The table below covers 11 point defects in crystals that contain silicon. For each one it gives the change in volume per atom and distance to the site's neighbours as I computed them with PBE in VASP.

| crystal | crystal structure | defect | change in volume (%) | mean distance to neighbours (Å) |
|---|---|---|---|---|
| TiWSi2 | P-6m2 | 12.5% Ga | 0.723 | 2.828 |
| Ni3Si | Cu3Au type | 4.17% Co | -0.112 | 2.471 |
| Si2Ge3Sn | P3m1 | 16.7% P | -1.424 | 2.460 |
| Si5Ge | P3m1 | As-doped, cell of 36 atoms | -0.148 | 2.440 |
| Ta3Si | Pm-3n | 12.5% Bi | 2.130 | 2.996 |
| SiC | I-4m2 | 12.5% B, +1% biaxial strain in the (001) plane | -2.789 | 1.789 |
| Co2NiSi6 | Immm | 12.5% Cu | 0.943 | 2.394 |
| Si | diamond | 6.25% C | -6.958 | 2.077 |
| SiGe3 | P3m1 | 16.7% As | 2.042 | 2.503 |
| Ta3Mo3Si2C4 | P-3m1 | 16.7% V | -0.811 | 2.087 |
| V3Co4MoSi4 | P-43m | 12.5% Ga | 0.615 | 2.417 |

As a rough trend, the entries with a larger change in volume per atom also have a larger distance to the site's neighbours. One case that doesn't fit is Co2NiSi6 with 12.5% Cu compared with Ni3Si with 4.17% Co. The change in volume per atom of Co2NiSi6 with 12.5% Cu is 0.943 % and that of Ni3Si with 4.17% Co is -0.112 %, but the distance to the site's neighbours of Co2NiSi6 with 12.5% Cu (2.394 Å) is smaller than the 2.471 Å of Ni3Si with 4.17% Co. Ta3Si with 12.5% Bi has the largest distance to the site's neighbours in the table at 2.996 Å, and SiC with 12.5% B has the smallest distance to the site's neighbours at 1.789 Å.